For 16 films with (110) faces, the table gives the work function, maximum atomic spin moment and surface energy as calculated with PBE. The calculations were run in GPAW.

```
crystal,crystal structure,film,work function (eV),max. spin moment of an atom (μB),surface energy (J/m²)
NiCu(110),CsCl type,8.0 Å,4.87,0.4,1.6
NiAu2Pd(110),P4/mmm,8.3 Å,5.16,0.7,1.2
NiPd(110),P4/mmm,7.7 Å,4.98,0.9,1.7
CoNi3B2(110),Fmm2,7.3 Å,4.82,1.1,2.4
TiFe2Mo(110),P4/mmm,6.3 Å,4.46,1.2,2.4
CoCu3(110),Fm-3m,4.1 Å,4.70,1.6,1.4
Fe(110),bcc,8.0 Å,4.83,2.5,2.5
FeRu(110),CsCl type,8.4 Å,4.80,2.8,2.3
FeNi(110),P4/mmm,10.7 Å,4.59,2.9,2.4
Fe2CoNi(110),P4/mmm,6.2 Å,4.79,2.9,2.0
FePd(110),P4/mmm,7.7 Å,4.54,3.1,1.8
MnAlInCu(110),P4mm,8.4 Å,4.40,3.3,1.0
MnCoSb(110),half-Heusler,10.3 Å,4.51,3.4,1.4
MnNi(110),CsCl type,6.2 Å,4.57,3.6,1.8
MnNiAs(110),half-Heusler,8.0 Å,4.32,3.7,1.3
MnNi2Si(110),Heusler,4.0 Å,4.36,3.8,1.5
```

The work function ranges from 4.32 eV for MnNiAs(110) to 5.16 eV for NiAu2Pd(110). The maximum atomic spin moment mostly runs against the work function, so that a larger work function tends to come with a smaller maximum atomic spin moment. This does not hold for Fe2CoNi(110) and TiFe2Mo(110). Although Fe2CoNi(110) has the larger work function of the two (4.79 eV against 4.46 eV), its maximum atomic spin moment is larger, at 2.9 μB against 1.2 μB. If only the 5 crystals that contain manganese are considered, the mean work function is 4.43 eV. The remaining crystals give a mean of 4.78 eV.